Below are 17 point defects in crystals that contain indium. Their substitution energy and maximum gap near the Fermi level come from calculations with PBEsol in the unnamed code.

\begin{tabular}{lrrrr}
\hline
crystal & crystal structure & defect & substitution energy (eV) & max. gap near the Fermi level (eV) \\
\hline
Al2GaInP4 & R3m & Pb-doped, cell of 32 atoms & 2.4 & 0.26 \\
AlIn5AsP5 & P3m1 & Ga-doped, cell of 48 atoms & 0.4 & 0.40 \\
YScIn2N4 & R-3m & Ga-doped, cell of 32 atoms & 4.3 & 0.48 \\
InCuO2 & R-3m & Al-doped, cell of 28 atoms & -3.3 & 0.49 \\
AlGaIn2As2P2 & Cm & Zn-doped, cell of 32 atoms & 0.3 & 0.57 \\
YSc4InN6 & Cm & Hf-doped, cell of 24 atoms & -0.1 & 0.58 \\
InP & zinc blende & B-doped, cell of 32 atoms & 1.1 & 0.63 \\
Al5In3P8 & Cm & Ge-doped, cell of 32 atoms & 1.9 & 0.86 \\
Ga5In2P7 & Imm2 & Cd-doped, cell of 28 atoms & 0.9 & 0.91 \\
Al2InN3 & Cm & C-doped, cell of 36 atoms & 4.3 & 0.93 \\
In2O3 & R-3c & Sn-doped, cell of 40 atoms & 0.1 & 0.93 \\
Sc2GaInN4 & P2\_1/m & Ti-doped, cell of 32 atoms & -3.1 & 1.12 \\
MgInAg2F7 & Imma & Cd-doped, cell of 44 atoms & 2.2 & 1.39 \\
Sc2GaIn2N5 & Cm & O-doped, cell of 30 atoms & -1.8 & 1.53 \\
InS & – & Ga-doped, sheet, cell of 36 atoms & -0.2 & 1.78 \\
In2Si2O7 & Fd-3m & Ga-doped, cell of 44 atoms & 4.5 & 1.79 \\
ScAlIn2O6 & R3 & Sn-doped, cell of 40 atoms & 4.7 & 2.29 \\
\hline
\end{tabular}

We see no clear link between the maximum gap near the Fermi level and the substitution energy here. For maximum gap near the Fermi level, Ga-doped InS and Ga-doped In2Si2O7 are almost equal (1.78 eV and 1.79 eV). For substitution energy, they are clearly apart (−0.2 eV and 4.5 eV).